## Volume per atom and density across crystals that contain germanium

For 15 crystals that contain germanium, I give the volume per atom and density below. These are calculated values, obtained with PET-OMAD-S as implemented in UPET 0.3.1. Mean atomic masses come from the chemical formulas and are not part of the computed results.

```json
[
  {"crystal": "Si3Ge", "structure": "R-3", "mean atomic mass (u)": 39.22, "volume per atom (Å³)": 18.34, "density (g/cm³)": 3.55},
  {"crystal": "Si3GeC2", "structure": "P3m1", "mean atomic mass (u)": 30.15, "volume per atom (Å³)": 12.98, "density (g/cm³)": 3.86},
  {"crystal": "Si3Ge5", "structure": "P1", "mean atomic mass (u)": 55.93, "volume per atom (Å³)": 19.62, "density (g/cm³)": 4.73},
  {"crystal": "Si5Ge2", "structure": "R3m", "mean atomic mass (u)": 40.81, "volume per atom (Å³)": 20.70, "density (g/cm³)": 3.27},
  {"crystal": "Si3GeC4", "structure": "Cm", "mean atomic mass (u)": 25.62, "volume per atom (Å³)": 10.72, "density (g/cm³)": 3.97},
  {"crystal": "Hf3Ge3N8", "structure": "R-3m", "mean atomic mass (u)": 61.82, "volume per atom (Å³)": 11.60, "density (g/cm³)": 8.85},
  {"crystal": "HgGeSe2", "structure": "Pmn2_1", "mean atomic mass (u)": 107.79, "volume per atom (Å³)": 23.77, "density (g/cm³)": 7.53},
  {"crystal": "Zr2SiGeTe8", "structure": "Pmmm", "mean atomic mass (u)": 108.66, "volume per atom (Å³)": 30.39, "density (g/cm³)": 5.94},
  {"crystal": "TaV2MoGe2", "structure": "P4mm", "mean atomic mass (u)": 87.34, "volume per atom (Å³)": 14.55, "density (g/cm³)": 9.97},
  {"crystal": "SiGe2Sn3", "structure": "Imm2", "mean atomic mass (u)": 88.25, "volume per atom (Å³)": 27.84, "density (g/cm³)": 5.26},
  {"crystal": "TiTaSiGe", "structure": "Cm", "mean atomic mass (u)": 82.38, "volume per atom (Å³)": 15.58, "density (g/cm³)": 8.78},
  {"crystal": "Ge3SnTe2S2", "structure": "P4/mmm", "mean atomic mass (u)": 81.99, "volume per atom (Å³)": 24.11, "density (g/cm³)": 5.65},
  {"crystal": "TaWGe", "structure": "P4/nmm", "mean atomic mass (u)": 145.81, "volume per atom (Å³)": 16.13, "density (g/cm³)": 15.01},
  {"crystal": "Si6GeSn4C", "structure": "C2", "mean atomic mass (u)": 60.67, "volume per atom (Å³)": 22.40, "density (g/cm³)": 4.50},
  {"crystal": "GeSn2Se3", "structure": "P-3m1", "mean atomic mass (u)": 91.16, "volume per atom (Å³)": 24.57, "density (g/cm³)": 6.16}
]
```

TaWGe has the highest density here (15.01 g/cm³), while Si5Ge2 has the lowest (3.27 g/cm³). Where the density is higher, the mean atomic mass is usually higher too. Hf3Ge3N8 and Zr2SiGeTe8 do not fit the tendency. With 8.85 g/cm³ against 5.94 g/cm³, Hf3Ge3N8 has the higher density, while its mean atomic mass of 61.82 u is lower than the 108.66 u of Zr2SiGeTe8. Density follows from mean atomic mass divided by volume per atom. For Zr2SiGeTe8 the volume per atom, 30.39 Å³, exceeds that of Hf3Ge3N8, 11.60 Å³, by more than its mass exceeds that of Hf3Ge3N8, so Zr2SiGeTe8 ends up the less dense crystal. Mean density: 11.25 g/cm³ for the 3 crystals that contain tantalum, 5.27 g/cm³ for all others.

Whether each crystal here can actually be made is beyond what these calculations show. Some exist only on paper.